Here you will find 6 crystals of the CsCl type that contain palladium together with their volume per atom and Drude plasma energy. Every value comes from an r2SCAN calculation run in the unnamed code.

| crystal | volume per atom (Å³) | Drude plasma energy (eV) |
|---|---|---|
| CaPd | 21.5 | 4.8 |
| CuPd | 13.2 | 6.0 |
| LiPd | 13.0 | 7.2 |
| BePd | 11.1 | 7.3 |
| MgPd | 15.7 | 7.8 |
| InPd | 17.4 | 8.0 |

In this table, Drude plasma energy and volume per atom do not appear to be related in any clear way. The volume per atom spans from 11.1 Å³ for BePd up to 21.5 Å³ for CaPd.